### Calculated distance to the site's neighbours and substitution energy of point defects in crystals that contain copper

The table below lists the distance to the site's neighbours and substitution energy of 13 point defects in crystals that contain copper, as calculated with PET-MAD-S 1.6 in UPET.

```
crystal    crystal structure                      defect  mean distance to neighbours (Å)  substitution energy (eV)
Cu4SnN4                P-43m   S-doped, cell of 36 atoms                            2.324                     -1.92
Cu3SbS4                I-42m   W-doped, cell of 32 atoms                            2.250                     -0.85
Cu3SbSe4               I-42m   S-doped, cell of 32 atoms                            2.326                     -0.20
Cu2SnBi                P-6m2  In-doped, cell of 32 atoms                            2.773                     -0.11
Cu                       fcc  In-doped, cell of 27 atoms                            2.613                      0.45
Al3Cu2                I4/mmm  Ge-doped, cell of 25 atoms                            2.778                      0.60
Cu2ZnSnS4                I-4  Te-doped, cell of 32 atoms                            2.609                      0.98
La2CuSi3               P-6m2  Ba-doped, cell of 24 atoms                            3.317                      1.16
CaCu5                 P6/mmm  Na-doped, cell of 36 atoms                            3.097                      1.20
AlCuGe2P4                I-4  Sn-doped, cell of 32 atoms                            2.519                      1.57
Al2CuRu               P4/mmm  Sn-doped, cell of 32 atoms                            2.816                      1.66
LaYCu2Sb4               P4mm  Zr-doped, cell of 32 atoms                            3.237                      1.84
InCuSe2                I-42d  Sb-doped, cell of 32 atoms                            2.781                      2.11
```

- Among these crystals, Ba-doped La2CuSi3 has the largest distance to the site's neighbours and W-doped Cu3SbS4 the smallest.
- In most cases, the crystals whose substitution energy is higher are also those whose distance to the site's neighbours is larger.
- Consider, as a counterexample, Sn-doped AlCuGe2P4 and Ge-doped Al3Cu2. The substitution energy is 1.57 eV for Sn-doped AlCuGe2P4 and 0.60 eV for Ge-doped Al3Cu2, whereas the distance to the site's neighbours is 2.519 Å and 2.778 Å, so the distance to the site's neighbours of Sn-doped AlCuGe2P4 is smaller despite its higher substitution energy.
- The tendency also fails for Sb-doped InCuSe2 compared with Ba-doped La2CuSi3. The substitution energy of Sb-doped InCuSe2 is higher, 2.11 eV as opposed to 1.16 eV, yet Sb-doped InCuSe2 has the smaller distance to the site's neighbours, 2.781 Å as against 3.317 Å.

The defects are taken to be neutral, and their energies refer to atoms exchanged with the pure elements.